Crystals that contain tin and their volume per atom, formation energy and density

The table below lists the volume per atom, formation energy and density of 10 crystals that contain tin, as calculated with r2SCAN+D3(BJ)-ATM in the unnamed plane-wave code. Mean atomic masses are fixed by the chemical formula and therefore require no calculation.

```
crystal      structure  volume per atom (Å³)  formation energy (eV/atom)  mean atomic mass (u)  density (g/cm³)
SiGeSn2O8        I-4m2                  10.9                       -2.03                    39              5.9
Sn2Bi2O7         Fd-3m                  13.5                       -1.65                    70              8.5
HfSn3O8           C222                  13.7                       -2.30                    55              6.7
Mo3SnS8           Imm2                  19.4                       -0.71                    55              4.7
ZrNb2SnS8         P3m1                  21.3                       -1.20                    54              4.2
ZnAg2SnS4        I-42m                  22.6                       -0.53                    66              4.8
SnS2         CdI2 type                  23.2                       -0.59                    61              4.4
Sn3Se4S2          C2/m                  25.5                       -0.49                    82              5.3
Sn4Se7S             Pm                  26.2                       -0.45                    88              5.6
Cs4GeSnCl12       R-3m                  30.4                       -1.79                    64              3.5
```

As a rule, those crystals whose mean atomic mass is higher also have a formation energy that is higher. Not every crystal fits. Sn2Bi2O7 has a higher mean atomic mass than SnS2 (70 u against 61 u), but a lower formation energy (-1.65 eV/atom against -0.59 eV/atom). A further counterexample is provided by Cs4GeSnCl12 and Mo3SnS8. Although the mean atomic mass of Cs4GeSnCl12 is higher (64 u against 55 u), its formation energy is lower, at -1.79 eV/atom as opposed to -0.71 eV/atom for Mo3SnS8. HfSn3O8 and ZrNb2SnS8 have nearly the same mean atomic mass, 55 u and 54 u, yet their formation energies differ clearly, at -2.30 eV/atom and -1.20 eV/atom. The 6 crystals that contain sulfur have a mean formation energy of -0.66 eV/atom, compared with -1.94 eV/atom for the others. Of all the entries, Sn4Se7S shows the highest formation energy (-0.45 eV/atom) and HfSn3O8 the lowest (-2.30 eV/atom).